The table lists the calculated electron affinity, ionisation energy and minimum direct gap of 11 films with (010) faces. All values were obtained with HSE06@PBE in GPAW 26.7.0. Structural relaxation was carried out with PBEsol before the calculations reported here.

| crystal | crystal structure | film | electron affinity (eV) | ionisation energy (eV) | minimum direct gap (eV) |
|---|---|---|---|---|---|
| Li2TaNbO6(010) | Amm2 | 9.8 Å | 3.669 | 8.8 | 5.10 |
| SrCl2(010) | Pnnm | 13.3 Å | 2.137 | 8.6 | 6.45 |
| LaNbO4(010) | C2/c | 11.4 Å | 2.372 | 8.1 | 5.68 |
| HfWN2O2(010) | Pc | 15.1 Å | 4.326 | 7.2 | 2.92 |
| ZnCd2SeS2(010) | Imm2 | 12.1 Å | 3.976 | 6.4 | 2.40 |
| ZnBe2CdTe3Se(010) | Cm | 10.3 Å | 3.201 | 5.9 | 2.88 |
| PdPtSe4(010) | P2_1/c | 5.9 Å | 4.162 | 5.8 | 1.71 |
| AlGaIn3P5(010) | Cm | 8.1 Å | 3.840 | 5.8 | 1.95 |
| Al4GaAs5(010) | Imm2 | 10.1 Å | 4.226 | 5.6 | 2.09 |
| RuTe2(010) | Pnnm | 6.4 Å | 4.751 | 5.1 | 0.47 |
| BaSnS2(010) | P2_1/c | 12.0 Å | 1.712 | 4.1 | 2.51 |

Where the ionisation energy is higher, the minimum direct gap is mostly larger too. Counter to this tendency, the minimum direct gap of PdPtSe4(010) (1.71 eV) is smaller than that of BaSnS2(010) (2.51 eV), even though the ionisation energy of PdPtSe4(010) is higher (5.8 eV vs 4.1 eV). The largest minimum direct gap in the table is found for SrCl2(010), at 6.45 eV, and the smallest for RuTe2(010), at 0.47 eV. The 3 crystals that contain oxygen have a mean minimum direct gap of 4.57 eV, whereas the mean for the remaining crystals is 2.56 eV.